The table lists volume per atom, formation energy and density for 16 crystals that contain zirconium, calculated with PBE in VASP 6.6.1. Mean atomic mass comes from the formula alone, not from the calculations. PBE tends to give slightly too large volumes. The densities are correspondingly slightly too low. Some of these crystals exist only on paper, and the calculations do not tell which of them can be made.

| crystal | volume per atom (Å³) | mean atomic mass (u) | formation energy (eV/atom) | density (g/cm³) |
|---|---|---|---|---|
| ZrHfSn2Se8 (C2/m) | 27.6 | 95 | -0.785 | 5.7 |
| Sr2Zr2Te3O3 (Pmmm) | 25.2 | 79 | -1.749 | 5.2 |
| Zr2TiSnS8 (C2/m) | 23.3 | 50 | -1.126 | 3.6 |
| ZrWO5 (I4mm) | 19.9 | 51 | -2.578 | 4.2 |
| ZrNb3O8 (Pmm2) | 19.1 | 41 | -2.676 | 3.6 |
| Zr2V3Zn (R-3m) | 16.7 | 67 | -0.027 | 6.6 |
| ZrHfTiMoSi8 (P2) | 15.1 | 53 | -0.499 | 5.9 |
| ZrAlWC (P6_3mc) | 15.1 | 79 | -0.413 | 8.7 |
| ZrCo2Si6 (I4/mmm) | 14.9 | 42 | -0.422 | 4.7 |
| BaZr2SnO6 (I-42m) | 14.7 | 53 | -2.840 | 6.1 |
| Ba4ZrHfTi2O12 (Amm2) | 14.3 | 55 | -3.210 | 6.4 |
| ZrHf5N4 (Pm) | 14.1 | 104 | -1.470 | 12.3 |
| Ca2ZrHfO6 (Fm-3m) | 14.0 | 45 | -3.207 | 5.3 |
| ZrHf5C5N (Cm) | 12.5 | 88 | -1.162 | 11.7 |
| Zr3Hf2N5 (R-3m) | 11.9 | 70 | -1.762 | 9.7 |
| Zr2Nb3C2N3 (I4mm) | 11.6 | 53 | -1.069 | 7.5 |

The volume per atom is largest for ZrHfSn2Se8 and smallest for Zr2Nb3C2N3, at 27.6 Å³ and 11.6 Å³. As a rule, though not without exceptions, a crystal with a higher density has a smaller volume per atom. ZrAlWC and Ca2ZrHfO6 run against this: ZrAlWC has the higher density (8.7 g/cm³ against 5.3 g/cm³), yet its volume per atom is larger, 15.1 Å³ against 14.0 Å³. ZrAlWC is denser than Ca2ZrHfO6 despite its larger volume per atom. The cause is the mean atomic mass, 79 u for ZrAlWC and 45 u for Ca2ZrHfO6, as density depends only on mass and volume per atom. Sr2Zr2Te3O3 and Ca2ZrHfO6 have nearly the same density (5.2 g/cm³ and 5.3 g/cm³), but their volume per atom differs clearly: 25.2 Å³ against 14.0 Å³. The 3 crystals that contain tin have a mean volume per atom of 21.9 Å³. The others average 15.7 Å³.